Calculated density and mean nearest-neighbour distance of crystals of two elements

We look at the density and mean nearest-neighbour distance of 9 crystals of two elements. The numbers are calculated, not measured. The method is sX-LDA, and the program is VASP. The column for mean atomic mass comes from the chemical formula alone.

\begin{tabular}{lrrrr}
\hline
crystal & structure & mean atomic mass (u) & density (g/cm³) & mean nearest-neighbour distance (Å) \\
\hline
AgAu & CsCl type & 152 & 14.54 & 2.828 \\
CdTe & wurtzite & 120 & 5.87 & 2.802 \\
Nb3Pt & Pm-3n & 118 & 11.74 & 2.634 \\
PtS2 & CdI2 type & 86 & 8.06 & 2.355 \\
Y2Se3 & P-3m1 & 83 & 5.40 & 2.807 \\
SnS2 & P6\_3mc & 61 & 4.53 & 2.550 \\
SnS2 & CdI2 type & 61 & 4.52 & 2.550 \\
ZrS2 & CdI2 type & 52 & 3.89 & 2.545 \\
GaS & P6\_3/mmc & 51 & 3.99 & 2.319 \\
\hline
\end{tabular}

Of all crystals in the table, AgAu has the largest mean nearest-neighbour distance, at 2.828 Å. The smallest mean nearest-neighbour distance belongs to GaS, at 2.319 Å. The mean nearest-neighbour distance and the mean atomic mass tend to go together. A larger mean nearest-neighbour distance mostly comes with a higher mean atomic mass. SnS2 (P6_3mc) and PtS2 do not fit the tendency. SnS2 (P6_3mc) has a larger mean nearest-neighbour distance (2.550 Å, against 2.355 Å for PtS2). Its mean atomic mass is lower all the same (61 u, against 86 u).